## On the mean nearest-neighbour distance, formation energy and lattice parameter c of crystals of space group P4/mmm that contain tellurium

Calculated values of the mean nearest-neighbour distance, formation energy and lattice parameter c are given below for 12 crystals of space group P4/mmm that contain tellurium. They were obtained with LDA, using SIESTA 5.4.2. The column of mean atomic masses is derived from the formulae and does not depend on the calculations.

<table>
<tr><th>crystal</th><th>mean nearest-neighbour distance (Å)</th><th>formation energy (eV/atom)</th><th>c (Å)</th><th>mean atomic mass (u)</th></tr>
<tr><td>Pb2TeSe</td><td>3.1266</td><td>−0.46</td><td>6.258</td><td>155</td></tr>
<tr><td>GeSnTe2</td><td>3.0494</td><td>−0.17</td><td>6.102</td><td>112</td></tr>
<tr><td>Sn4Te2SeS</td><td>3.0431</td><td>−0.35</td><td>6.088</td><td>105</td></tr>
<tr><td>Sn2TeS</td><td>3.0173</td><td>−0.34</td><td>6.037</td><td>99</td></tr>
<tr><td>CuPbTe2</td><td>2.9467</td><td>0.16</td><td>5.893</td><td>131</td></tr>
<tr><td>Hg4Te2SeS</td><td>2.8845</td><td>−0.12</td><td>5.769</td><td>146</td></tr>
<tr><td>Cd4Te2SeS</td><td>2.8740</td><td>−0.33</td><td>5.750</td><td>102</td></tr>
<tr><td>Hg2TeS</td><td>2.8504</td><td>−0.17</td><td>5.701</td><td>140</td></tr>
<tr><td>Li5InTeN2</td><td>2.1275</td><td>−0.61</td><td>7.951</td><td>34</td></tr>
<tr><td>Li5ScTeN2</td><td>2.1063</td><td>−0.98</td><td>8.001</td><td>26</td></tr>
<tr><td>Li5GaTeN2</td><td>2.0827</td><td>−0.69</td><td>7.432</td><td>29</td></tr>
<tr><td>Li5AlTeN2</td><td>2.0707</td><td>−0.81</td><td>7.407</td><td>24</td></tr>
</table>

The largest lattice parameter c in the table is found for Li5ScTeN2 (8.001 Å), and the smallest lattice parameter c for Hg2TeS (5.701 Å). The lattice parameter c and the formation energy are broadly related in the opposite sense, a larger lattice parameter c usually going with a lower formation energy. The tendency does not hold for CuPbTe2 and Hg2TeS. Here CuPbTe2 has the larger lattice parameter c (5.893 Å, against 5.701 Å for Hg2TeS), but its formation energy, 0.16 eV/atom, is higher than the −0.17 eV/atom found for Hg2TeS.